We computed Fermi velocity, volume per atom and density with PBE in the unnamed code for 17 crystals of space group F-43m, and the table gives the results. The volumes here come from PBE, which usually makes them slightly larger than measured and the densities slightly too low.

\begin{tabular}{lrrr}
\hline
crystal & mean Fermi velocity (×10⁵ m/s) & volume per atom (Å³) & density (g/cm³) \\
\hline
MnAlCoSi & 3.1 & 11.200 & 6.3 \\
Mn2FeCo & 1.8 & 11.411 & 8.2 \\
NiCu2Ag & 5.7 & 13.176 & 9.3 \\
CoRe2Si & 3.1 & 13.402 & 14.2 \\
FeCoPd2 & 2.6 & 13.828 & 9.8 \\
InNiCu2 & 8.0 & 13.911 & 9.0 \\
NiCu2Sn & 8.4 & 13.979 & 9.0 \\
Li2GaPt & 8.5 & 13.981 & 8.3 \\
FeCoPt2 & 2.7 & 14.157 & 14.8 \\
Li2InPt & 8.6 & 16.254 & 8.3 \\
AgAu2Pd & 9.0 & 17.296 & 14.6 \\
GdZnHgPt & 6.8 & 20.505 & 12.5 \\
MgHfTlAg & 5.3 & 20.999 & 10.2 \\
GdAgHgPt & 6.1 & 21.166 & 13.0 \\
MgZrTlAg & 4.1 & 21.201 & 8.4 \\
GdMgHgPt & 6.6 & 21.437 & 11.2 \\
Na2CdPb & 6.9 & 26.432 & 5.7 \\
\hline
\end{tabular}

- In this table, the density and the volume per atom show no clear relation to each other.
- Recall that the density follows from two numbers, the mean atomic mass in u and the volume per atom in Å³. Their ratio times 1.6605 gives the density in g/cm³.
- A mean density of 12.2 g/cm³ holds for the 3 crystals that contain gadolinium, while the rest average 9.7 g/cm³.
- Compare Li2GaPt and MgZrTlAg: almost equal in density (8.3 g/cm³ against 8.4 g/cm³), but well apart in volume per atom (13.981 Å³ against 21.201 Å³).